Crystals of three elements: mean nearest-neighbour distance and formation energy

The mean nearest-neighbour distance and formation energy given here for 11 crystals of three elements are calculated values, obtained with PBEsol in VASP 6.6.1.

```
crystal   structure  mean nearest-neighbour distance (Å)  formation energy (eV/atom)
ZrSiO4       Cmc2_1                                1.682                      -3.065
VGaO4          P2/c                                1.812                      -2.179
Ga4CO4       Cmc2_1                                1.879                      -1.406
NbWO4        Pmn2_1                                1.983                      -2.291
Zn2CdO3        P31m                                2.000                      -1.308
Ni3PdSi4         Pm                                2.298                      -0.581
Ni3Si5Bi       P3m1                                2.336                      -0.321
Al3NiCu        I4mm                                2.517                      -0.311
TiAl6Mo        C2/m                                2.675                      -0.370
GeSn3Se4     I4/mmm                                2.884                      -0.371
BaTiTe3        P3m1                                2.930                      -0.853
```

The highest formation energy in the table is found for Al3NiCu (-0.311 eV/atom), the lowest for ZrSiO4 (-3.065 eV/atom). As a rule, crystals whose formation energy is higher also have a larger mean nearest-neighbour distance. One departure is seen for Ni3Si5Bi, whose formation energy of -0.321 eV/atom is higher than the -0.853 eV/atom of BaTiTe3, while its mean nearest-neighbour distance of 2.336 Å is smaller than the 2.930 Å of BaTiTe3. Averaged over the 5 crystals that contain oxygen, the formation energy is -2.050 eV/atom, compared with -0.468 eV/atom for the rest of the table.